For 19 crystals that contain potassium, the table gives the band gap and volume per atom as calculated with r2SCAN+D3(BJ). The calculations were run in the unnamed plane-wave code. Unlike the other columns, the mean atomic mass was not calculated but taken from the formula. Keep in mind that these calculations say nothing about whether each crystal can actually be made. Some of them are known only on paper.

<table>
<tr><th>crystal</th><th>band gap (eV)</th><th>mean atomic mass (u)</th><th>volume per atom (Å³)</th></tr>
<tr><td>KClO3 (R3m)</td><td>5.4</td><td>24.5</td><td>15.64</td></tr>
<tr><td>KP3 (I4/mcm)</td><td>0.0</td><td>33.0</td><td>45.66</td></tr>
<tr><td>K2S3 (Cmc2_1)</td><td>1.6</td><td>34.9</td><td>26.28</td></tr>
<tr><td>KNbO3 (R-3)</td><td>4.4</td><td>36.0</td><td>14.98</td></tr>
<tr><td>KNbO3 (R3m)</td><td>2.7</td><td>36.0</td><td>12.86</td></tr>
<tr><td>KNbO3 (P4mm)</td><td>2.0</td><td>36.0</td><td>12.83</td></tr>
<tr><td>KLiSe (P4/nmm)</td><td>3.4</td><td>41.7</td><td>23.61</td></tr>
<tr><td>K2SeS2 (Cmc2_1)</td><td>1.3</td><td>44.3</td><td>26.99</td></tr>
<tr><td>K2TaNbO6 (Imm2)</td><td>2.5</td><td>44.8</td><td>12.72</td></tr>
<tr><td>KNaSe (half-Heusler)</td><td>2.6</td><td>47.0</td><td>31.49</td></tr>
<tr><td>K4Se3S3 (P1)</td><td>1.2</td><td>48.9</td><td>28.48</td></tr>
<tr><td>K4CdAsP (R3m)</td><td>1.1</td><td>53.5</td><td>36.24</td></tr>
<tr><td>KTaO3 (cubic perovskite)</td><td>2.6</td><td>53.6</td><td>12.62</td></tr>
<tr><td>K4Se5S (Cm)</td><td>1.0</td><td>58.3</td><td>29.51</td></tr>
<tr><td>CsKNa2Se2 (P-4m2)</td><td>2.0</td><td>62.7</td><td>35.37</td></tr>
<tr><td>K2Se3 (Cmc2_1)</td><td>1.0</td><td>63.0</td><td>29.79</td></tr>
<tr><td>KLaHf2O6 (Fm-3m)</td><td>3.2</td><td>63.1</td><td>13.78</td></tr>
<tr><td>K3Li3Bi2 (P-6m2)</td><td>0.6</td><td>69.5</td><td>33.27</td></tr>
<tr><td>K3Ag3Bi2 (P-6m2)</td><td>0.0</td><td>107.4</td><td>30.43</td></tr>
</table>

Of all the crystals here, KP3 has the largest volume per atom (45.66 Å³), while KTaO3 has the smallest (12.62 Å³). There is a general tendency for the volume per atom to fall as the band gap rises, though not in every case. Compare KClO3 and KTaO3: the band gap is larger for KClO3 (5.4 eV, against 2.6 eV), but the volume per atom is larger (15.64 Å³, against 12.62 Å³). Taking the 7 crystals that contain oxygen on their own, their volume per atom averages 13.63 Å³, against 31.43 Å³ for the rest.